## Minimum direct gap, ionisation energy and electron affinity across films with (10-10) faces

The following table collects calculated values of the minimum direct gap, ionisation energy and electron affinity for 6 films with (10-10) faces. Each value was obtained with PBE+D3(BJ), as implemented in SIESTA 5.4.2. Structural relaxation preceded these calculations and was done with PBEsol.

```
crystal,crystal structure,film,minimum direct gap (eV),ionisation energy (eV),electron affinity (eV)
GaInO3(10-10),P6_3/mmc,11.5 Å,1.2,5.87,4.82
CdSe(10-10),wurtzite,14.9 Å,1.3,5.73,4.47
AlP(10-10),wurtzite,16.7 Å,1.9,5.56,3.75
ZnTe(10-10),wurtzite,7.4 Å,2.1,5.12,3.03
AlInCu2O4(10-10),P-3m1,8.0 Å,1.0,4.87,4.34
GaSb(10-10),wurtzite,3.7 Å,1.7,4.79,3.48
```

The minimum direct gap ranges from 1.0 eV for AlInCu2O4(10-10) to 2.1 eV for ZnTe(10-10). Crystals with a larger minimum direct gap tend to have a smaller electron affinity. The tendency does not hold for GaInO3(10-10) and AlInCu2O4(10-10): GaInO3(10-10) has the larger minimum direct gap, 1.2 eV against 1.0 eV, but a larger electron affinity, 4.82 eV against 4.34 eV.